Calculations with PET-OMat-S, performed in UPET, provide the transverse speed of sound and density of 17 crystals that contain hafnium, which are shown in the table. The mean atomic mass is not a result of the calculations. It follows directly from the chemical formula.

```
crystal        structure  mean atomic mass (u)  transverse speed of sound (km/s)  density (g/cm³)
HfAlAu      half-Heusler                   134                             2.142             10.8
Hf4Co3Ni           Im-3m                   119                             1.908             12.5
HfTiVN3             P3m1                    53                             3.966              8.7
Hf8C5N              C222                   107                             3.129             12.6
Hf5P4C              I4/m                   103                             2.891             10.1
Li2HfWO6              R3                    47                             3.593              7.1
BaHfAl4Au4          P4mm                   121                             1.467              9.7
HfTaNbC3            Imm2                    81                             3.949             11.6
HfSi5SnC5           P3m1                    41                             4.827              5.2
HfBe12            I4/mmm                    22                             5.642              4.1
LiHf2             I4/mmm                   121                             1.718              9.7
HfTiNi2Sn2        Pmn2_1                    97                             2.844              8.8
Zr2Hf3CrN6          P2/m                    71                             3.531             10.4
HfSiGe2O8             C2                    40                             2.262              3.7
Hf3VCo4            Im-3m                   103                             2.318             11.4
HfV2WN2             P4mm                    82                             3.231             11.5
Hf2TaSiC2           P3m1                    98                             3.236             11.7
```

- A higher mean atomic mass usually goes together with a lower transverse speed of sound in this table.
- The comparison of Hf2TaSiC2 with HfSiGe2O8 runs against this pattern. Although Hf2TaSiC2 has a higher mean atomic mass (98 u versus 40 u), its transverse speed of sound of 3.236 km/s is higher than that of HfSiGe2O8 (2.262 km/s).
- The transverse speed of sound ranges from 1.467 km/s for BaHfAl4Au4 to 5.642 km/s for HfBe12.